For 9 crystals that contain zinc, we calculated the transverse speed of sound and Poisson's ratio using MACE-MPA-0 as implemented in MACE 0.3.16, and the results are collected here.

\begin{tabular}{lrr}
\hline
crystal & transverse speed of sound (km/s) & Poisson's ratio \\
\hline
Sc2Zn4FeGe2 (I4/mmm) & 2.6 & 0.3053 \\
Zn3CdO4 (R3m) & 2.4 & 0.3696 \\
Sc2ZnO4 (spinel) & 4.1 & 0.3068 \\
CaZn5O6 (P31m) & 2.6 & 0.3723 \\
Mg2ZnGeO4 (P2/m) & 3.1 & 0.3394 \\
ZnCdCu2O4 (Cm) & 1.9 & 0.4087 \\
ZnAl2Ga2CdO8 (Imm2) & 3.5 & 0.3180 \\
Zn3Au (Cu3Au type) & 1.4 & 0.4010 \\
ZnAg2O2 (P2\_1/c) & 1.3 & 0.4280 \\
\hline
\end{tabular}

In this set, the Poisson's ratio spans 0.3053 (Sc2Zn4FeGe2) to 0.4280 (ZnAg2O2). The Poisson's ratio and the transverse speed of sound broadly move in opposite directions: where the Poisson's ratio is higher, the transverse speed of sound is mostly lower. For ZnAl2Ga2CdO8 and Sc2Zn4FeGe2 the pattern is reversed: ZnAl2Ga2CdO8 leads in Poisson's ratio (0.3180 against 0.3053), yet its transverse speed of sound is higher (3.5 km/s against 2.6 km/s).